Calculated surface energy, work function and mean nearest-neighbour distance of films that contain germanium

Here you'll find 13 films that contain germanium. For each, the surface energy, work function and mean nearest-neighbour distance were calculated with PBE in CP2K.

| crystal | crystal structure | film | surface energy (J/m²) | work function (eV) | mean nearest-neighbour distance (Å) |
|---|---|---|---|---|---|
| WGe2(001) | I4/mmm | 16.4 Å | 1.474 | 4.341 | 2.71 |
| Ni2SiGe(010) | P2_1/m | 6.8 Å | 1.602 | 4.421 | 2.29 |
| PdPtGe2(010) | Pmn2_1 | 5.8 Å | 1.275 | 4.463 | 2.53 |
| HfGe2(001) | Cmcm | 9.4 Å | 1.178 | 4.152 | 2.68 |
| SiGe2C(11-20) | P3m1 | 9.0 Å | 0.635 | 4.711 | 2.09 |
| NiRuGe2(100) | Pmn2_1 | 7.9 Å | 1.547 | 4.561 | 2.40 |
| PtGe2(100) | Pnnm | 11.7 Å | 1.462 | 4.826 | 2.49 |
| Cu2GeSe3(010) | Imm2 | 5.9 Å | 0.265 | 4.894 | 2.38 |
| RuGe(001) | P2_13 | 7.2 Å | 1.622 | 4.699 | 2.49 |
| PtGe(001) | Pnma | 9.3 Å | 1.101 | 4.690 | 2.52 |
| SrAlGe(11-20) | P-6m2 | 8.7 Å | 0.778 | 3.793 | 2.80 |
| GePb(110) | zinc blende | 9.1 Å | 0.510 | 4.372 | 2.80 |
| TiGe2(001) | Fddd | 11.0 Å | 1.519 | 4.310 | 2.64 |

There is a general tendency here: the work function is mostly smaller where the mean nearest-neighbour distance is larger. Compare PtGe2(100) with Ni2SiGe(010). Although the mean nearest-neighbour distance of PtGe2(100) is larger (2.49 Å against 2.29 Å), its work function is larger, at 4.826 eV against 4.421 eV.